For this exercise we take 7 crystals of space group C222 that contain carbon and tabulate their lattice parameter c and volume per atom. Every value was calculated with PBE, using CP2K 2026.2.

```
crystal,c (Å),volume per atom (Å³)
Sn2Te6C,7.998,46.1
Sn2Se6C,7.354,35.7
Sn2CO6,6.116,16.8
Ge2CO6,5.563,13.5
Si2CO6,5.281,11.8
TiC2O6,5.413,11.7
GeC2O6,5.196,10.8
```

As a general tendency, where the lattice parameter c is larger, the volume per atom is larger too. Compare TiC2O6 with Si2CO6. The lattice parameter c of TiC2O6 is larger (5.413 Å against 5.281 Å), while its volume per atom is smaller (11.7 Å³ against 11.8 Å³). The largest volume per atom in the table belongs to Sn2Te6C, at 46.1 Å³, and the smallest to GeC2O6, at 10.8 Å³. Taking the 3 crystals that contain tin on their own, we find a mean volume per atom of 32.9 Å³. For the remainder the mean is 11.9 Å³. Going down the group, the volume per atom increases without a break: Si2CO6 11.8 Å³, Ge2CO6 13.5 Å³, Sn2CO6 16.8 Å³.